# Crystals of space group P-6m2 that contain oxygen, calculated band gaps

VASP 6.6.1 calculations with rSCAN provided the band gaps of the 16 crystals of space group P-6m2 that contain oxygen in the table. Before these calculations, the structures had been relaxed with PBEsol. Values of the mean atomic mass were not calculated but follow from the composition stated in the formula.

```json
[
  {"crystal": "BaSrO2", "mean atomic mass (u)": 64, "band gap (eV)": 3.2},
  {"crystal": "Nb4P2O", "mean atomic mass (u)": 64, "band gap (eV)": 0.0},
  {"crystal": "ScAlBi2O6", "mean atomic mass (u)": 59, "band gap (eV)": 1.6},
  {"crystal": "La2ScAlO6", "mean atomic mass (u)": 45, "band gap (eV)": 3.6},
  {"crystal": "BaSrMn2O6", "mean atomic mass (u)": 43, "band gap (eV)": 1.1},
  {"crystal": "AlGaIn2O6", "mean atomic mass (u)": 42, "band gap (eV)": 2.4},
  {"crystal": "Sc2AlBiO6", "mean atomic mass (u)": 42, "band gap (eV)": 2.2},
  {"crystal": "ScAlIn2O6", "mean atomic mass (u)": 40, "band gap (eV)": 2.8},
  {"crystal": "Sc2ZnSnO6", "mean atomic mass (u)": 37, "band gap (eV)": 0.6},
  {"crystal": "Li2NbAgO4", "mean atomic mass (u)": 35, "band gap (eV)": 0.0},
  {"crystal": "Y2ScAlO6", "mean atomic mass (u)": 35, "band gap (eV)": 3.6},
  {"crystal": "Sc2AlInO6", "mean atomic mass (u)": 33, "band gap (eV)": 3.0},
  {"crystal": "Sc2ZnGeO6", "mean atomic mass (u)": 32, "band gap (eV)": 0.3},
  {"crystal": "YSc2AlO6", "mean atomic mass (u)": 30, "band gap (eV)": 4.0},
  {"crystal": "Sc2AlGaO6", "mean atomic mass (u)": 28, "band gap (eV)": 3.9},
  {"crystal": "Sc2ZnSiO6", "mean atomic mass (u)": 28, "band gap (eV)": 0.9}
]
```

- Along Sc2ZnSiO6 0.9 eV, Sc2ZnGeO6 0.3 eV, Sc2ZnSnO6 0.6 eV, one element descends its group, and the band gap rises at some steps and falls at others.
- In this table the band gap and the mean atomic mass show no clear relation.
- The 9 crystals that contain aluminium have a mean band gap of 3.0 eV, the others a mean of 0.9 eV.

Whether each of these crystals can be prepared is not determined by such calculations. Some are known only as theoretical structures.